**Crystals that contain tin: calculated maximum zone-centre phonon frequency without LO shift, minimum direct gap, Debye temperature and Grüneisen parameter**

The values in the table below are the maximum zone-centre phonon frequency without LO shift, minimum direct gap, Debye temperature and Grüneisen parameter of 13 crystals that contain tin, calculated with r2SCAN using VASP 6.6.1.

```
crystal            max. phonon at Γ, no LO shift (cm⁻¹)  minimum direct gap (eV)  elastic Debye temperature (K)  Grüneisen parameter at 300 K
PtSnO4 (P2/m)                                    786.04                    0.491                          468.9                         1.363
SnO2 (Pa-3)                                      656.36                    1.650                          583.8                         1.156
Si2SnPbO8 (Cmmm)                                 825.38                    1.597                          630.5                         1.276
BeSnP2 (I-42d)                                   565.81                    1.402                          453.8                         0.688
Si2GeSnO8 (Cmmm)                                 893.16                    3.398                          838.3                         1.200
BeSnAs2 (I-42d)                                  517.01                    1.205                          350.8                         0.734
Si7Sn (Amm2)                                     494.82                    0.521                          526.8                         0.542
Si3SnO8 (Pmmm)                                   972.81                    3.997                          910.9                         1.357
HfSi2SnO8 (Cmmm)                                 876.23                    3.647                          711.8                         1.172
Ba2TiSnO6 (Fm-3m)                                756.00                    3.401                          563.1                         1.753
Si3SnO8 (Cmmm)                                   925.05                    4.302                          928.1                         1.347
Si3Sn (Fmm2)                                     483.97                    0.491                          391.3                         0.488
BeSnSb2 (I-42d)                                  483.74                    0.501                          272.0                         0.709
```

Ba2TiSnO6 comes out with the largest Grüneisen parameter in the table (1.753), and Si3Sn with the smallest Grüneisen parameter (0.488). The Grüneisen parameter follows the maximum zone-centre phonon frequency without LO shift fairly well, in the sense that crystals whose maximum zone-centre phonon frequency without LO shift is higher mostly have a larger Grüneisen parameter too. An example that does not follow the pattern is Si2GeSnO8, whose maximum zone-centre phonon frequency without LO shift of 893.16 cm⁻¹ exceeds the 756.00 cm⁻¹ of Ba2TiSnO6, while the Grüneisen parameter of Si2GeSnO8 (1.200) is smaller than that of Ba2TiSnO6 (1.753). The series BeSnP2 0.688, BeSnAs2 0.734, BeSnSb2 0.709, in which a single element is replaced by the next one down its group, shows the Grüneisen parameter going up at some steps and down at others. Among the crystals that contain oxygen, of which there are 8, the mean Grüneisen parameter comes to 1.328. The other crystals have a mean of 0.632.